# Worked example: work function and density of states near the Fermi level of films with (111) faces

In this exercise we work with 16 films with (111) faces, whose work function and density of states near the Fermi level were computed at the PBE level in CP2K. Before these calculations, all structures were relaxed with a different method, PBEsol.

```
crystal         crystal structure                     film  work function (eV)  DOS within 0.2 eV of the Fermi level (states/eV per atom)
La2MnGa6(111)                   –  10 Å, Ga at the surface                 3.8                                                       0.58
Rb2WCl6(111)                Fm-3m                   17.0 Å                 4.0                                                       1.22
FeCo3(111)             Cu3Au type                    4.0 Å                 4.1                                                       1.29
Ti3Au(111)             Cu3Au type                   11.6 Å                 4.3                                                       1.55
In3Pt2Sn(111)                   –  15 Å, Sn at the surface                 4.3                                                       0.46
Sc3Al2Ni3(111)                  –  10 Å, Ni at the surface                 4.3                                                       0.82
Al3Co(111)             Cu3Au type                   13.0 Å                 4.5                                                       0.45
Co2CuSi3(111)                   –  12 Å, Cu at the surface                 4.6                                                       0.46
Ti2Ni3Pt3(111)                  –   9 Å, Ni at the surface                 4.6                                                       0.61
MnNi3(111)             Cu3Au type                    4.0 Å                 4.8                                                       1.03
Cu(111)                       fcc                   16.4 Å                 4.9                                                       0.31
TaCo3(111)             Cu3Au type                    6.2 Å                 4.9                                                       1.70
Ru(111)                       fcc                    8.7 Å                 5.0                                                       1.61
TiPt3(111)             Cu3Au type                   11.3 Å                 5.2                                                       0.44
Au(111)                         –  12 Å, Au at the surface                 5.3                                                       0.30
Ir3Mo(111)             Cu3Au type                    6.7 Å                 5.4                                                       0.67
```

Reading down the column, Ir3Mo(111) has the largest work function, 5.4 eV, and La2MnGa6(111) the smallest, 3.8 eV. Plotted against each other, density of states near the Fermi level and work function would show no clear trend in this table.